Calculated maximum shift of a host atom, maximum gap near the Fermi level and outward shift of the neighbours of arsenic vacancies

The following table contains calculated maximum shift of a host atom, maximum gap near the Fermi level and outward shift of the neighbours for 12 arsenic vacancies. All calculations used PBEsol and were run in VASP.

```
crystal      crystal structure                                                                 defect  max. shift of a host atom (Å)  max. gap near the Fermi level (eV)  mean outward shift of neighbours (Å)
AlGa3AsP3                  R3m                                           As vacancy, cell of 31 atoms                            0.2                                 0.4                                 -0.19
Al4GaAs5                   I-4                   As vacancy (next to 3 Al and 1 Ga), cell of 29 atoms                            0.4                                 0.7                                 -0.30
Ga5As2P3                   R3m                             As vacancy (site 1 of 2), cell of 29 atoms                            0.4                                 0.3                                 -0.30
AlInAs2                  P-4m2  As vacancy, +2.4% biaxial strain in the (001) plane, cell of 31 atoms                            0.6                                 0.9                                 -0.15
B3SbAsP                   P3m1                                           As vacancy, cell of 23 atoms                            0.9                                 0.6                                  0.73
Mg2AsBr                    R3m                                           As vacancy, cell of 27 atoms                            0.9                                 0.9                                 -0.11
Ga4As3P                   Pmm2                             As vacancy (site 2 of 2), cell of 31 atoms                            0.5                                 0.6                                 -0.21
Al3In2As5                 Imm2                            As vacancy (next to 4 Al), cell of 29 atoms                            0.5                                 0.2                                 -0.17
InAs               zinc blende                                           As vacancy, cell of 31 atoms                            0.3                                 0.3                                 -0.30
RbMg2AsSe                I-4m2    As vacancy, −1% biaxial strain in the (001) plane, cell of 24 atoms                            0.8                                 0.4                                  0.20
Al4In2As3P3                 Cm                   As vacancy (next to 3 Al and 1 In), cell of 35 atoms                            0.6                                 0.7                                 -0.24
In5As2P3                   R3m                             As vacancy (site 2 of 2), cell of 29 atoms                            0.4                                 0.3                                 -0.31
```

Across the table, the outward shift of the neighbours is largest for the As vacancy in B3SbAsP (0.73 Å) and smallest for the As vacancy in In5As2P3 (-0.31 Å). There is a broad tendency for the outward shift of the neighbours to increase with the maximum shift of a host atom: entries with a larger maximum shift of a host atom mostly show a larger outward shift of the neighbours. The As vacancy in Al4GaAs5 and the As vacancy in AlGa3AsP3 depart from this trend: the As vacancy in Al4GaAs5 has the larger maximum shift of a host atom (0.4 Å against 0.2 Å), yet its outward shift of the neighbours is smaller (-0.30 Å against -0.19 Å). The same departure from the trend is seen for the As vacancy in Al4In2As3P3 and the As vacancy in Al3In2As5: the maximum shift of a host atom is larger for the As vacancy in Al4In2As3P3 (0.6 Å) than for the As vacancy in Al3In2As5 (0.5 Å), but the outward shift of the neighbours of the As vacancy in Al4In2As3P3 (-0.24 Å) is smaller than that of the As vacancy in Al3In2As5 (-0.17 Å).